**Films that contain lead and their computed work function and surface energy**

For 7 films that contain lead, we calculated work function and surface energy with PBE as implemented in VASP 6.6.1, and the results are collected below.

| crystal | crystal structure | film | work function (eV) | surface energy (J/m²) |
|---|---|---|---|---|
| Si3PbC4(11-20) | P3m1 | 4.9 Å | 4.679 | 1.634 |
| SiPbC2(11-20) | R3m | 8.5 Å | 4.448 | 1.056 |
| SiPb(11-20) | wurtzite | 6.6 Å | 4.813 | 0.559 |
| Pb2SeS(100) | Pmmn | 6.5 Å | 4.319 | 0.529 |
| LaPb3(111) | Cu3Au type | 8.6 Å | 3.656 | 0.443 |
| Pb3Te2Se(11-20) | P-3m1 | 6.8 Å | 4.384 | 0.432 |
| YPb3(111) | Cu3Au type | 17.0 Å | 3.735 | 0.414 |

If you compare crystals two at a time, the one with the higher surface energy mostly also has the larger work function. The tendency does not hold for Si3PbC4(11-20) and SiPb(11-20). The surface energy is 1.634 J/m² for Si3PbC4(11-20) and 0.559 J/m² for SiPb(11-20), while the work function is 4.679 eV and 4.813 eV respectively, so the work function of Si3PbC4(11-20) is smaller. The largest work function in the table belongs to SiPb(11-20) (4.813 eV), the smallest to LaPb3(111) (3.656 eV). Averaged over the 3 crystals that contain silicon, the work function is 4.647 eV, compared with 4.024 eV for the rest.